### Change in volume per atom, substitution energy and maximum atomic spin moment of point defects in crystals that contain zinc

Using the unnamed code and r2SCAN+D4, the change in volume per atom, substitution energy and maximum atomic spin moment were calculated for 6 point defects in crystals that contain zinc. The results are tabulated below.

| crystal | crystal structure | defect | change in volume (%) | substitution energy (eV) | max. spin moment of an atom (μB) |
|---|---|---|---|---|---|
| Zn2AsHO5 | P-1 | Si-doped, cell of 36 atoms | −1.722 | −2.5 | 0.2 |
| ZnCN2 | I-42d | Ga-doped, cell of 48 atoms | −0.675 | 1.7 | 0.2 |
| MgZn3O4 | P3m1 | N-doped, cell of 32 atoms | 0.203 | 5.0 | 0.4 |
| ZnSe2O5 | Pbcn | N-doped, cell of 32 atoms | 0.203 | 4.0 | 0.5 |
| ZnSiN2 | Pna2_1 | Ag-doped, cell of 32 atoms | 1.776 | 3.8 | 0.3 |
| ZnO | rock salt | P-doped, cell of 54 atoms | 2.718 | 6.2 | 0.3 |

Crystals with a larger change in volume per atom tend to have a higher substitution energy as well, although the trend is not without exceptions. One departure concerns Ag-doped ZnSiN2 and N-doped MgZn3O4. The change in volume per atom is 1.776 % for Ag-doped ZnSiN2 and 0.203 % for N-doped MgZn3O4, while the substitution energy is 3.8 eV and 5.0 eV respectively, so the substitution energy of Ag-doped ZnSiN2 is lower despite the larger change in volume per atom. The highest substitution energy in the table belongs to P-doped ZnO (6.2 eV), and the lowest to Si-doped Zn2AsHO5 (−2.5 eV).

The defects are neutral, and their energies refer to atoms exchanged with the pure elements.